Electron affinity, band gap and ionisation energy for a set of films that contain nitrogen

For 15 films that contain nitrogen, the table gives electron affinity, band gap and ionisation energy. The values come from HSE06 calculations that I run in VASP 6.6.1. For the structures, I rely on relaxations done with PBE before the present calculations.

| crystal | crystal structure | film | electron affinity (eV) | band gap (eV) | ionisation energy (eV) |
|---|---|---|---|---|---|
| BN(10-10) | wurtzite | 8.9 Å | 2.04 | 5.140 | 7.2 |
| BeSiN2(110) | I-42d | 10.1 Å | 3.30 | 3.726 | 7.0 |
| ZrSiN2O(010) | Cc | 8.6 Å | 3.08 | 3.668 | 6.7 |
| AlBN2(010) | – | 10 Å, Al at the surface | 2.78 | 3.221 | 6.0 |
| AlN(11-20) | P6_3/mmc | 5.0 Å | 2.75 | 3.045 | 5.8 |
| Ge2N2O(110) | Imm2 | 11.8 Å | 4.72 | 2.978 | 7.7 |
| AlGa2N3(11-20) | P3m1 | 6.4 Å | 3.57 | 2.969 | 6.5 |
| InAlN2(11-20) | P3m1 | 6.7 Å | 3.96 | 2.129 | 6.1 |
| GeSnN2(010) | Ima2 | 7.8 Å | 3.10 | 1.972 | 5.1 |
| GaN(001) | rock salt | 8.5 Å | 3.99 | 1.285 | 5.3 |
| InN(11-20) | wurtzite | 9.0 Å | 4.85 | 1.127 | 6.0 |
| YSc2InN4(110) | – | 10 Å, In at the surface | 3.50 | 1.009 | 4.5 |
| AlGa2As2N(010) | Imm2 | 7.7 Å | 3.97 | 0.904 | 4.9 |
| Sn3N4(0001) | P6_3/m | 8.7 Å | 5.54 | 0.859 | 6.4 |
| ScInN2(110) | P4/mmm | 4.6 Å | 3.56 | 0.639 | 4.2 |

On the whole, the band gap rises with the ionisation energy: where the ionisation energy is higher, the band gap tends to be larger too. Compare Sn3N4(0001) with GeSnN2(010). The ionisation energy is 6.4 eV for Sn3N4(0001) and 5.1 eV for GeSnN2(010). The band gap is 0.859 eV and 1.972 eV. So Sn3N4(0001) has the higher ionisation energy and yet the smaller band gap. The band gap is largest for BN(10-10), at 5.140 eV, and smallest for ScInN2(110), at 0.639 eV.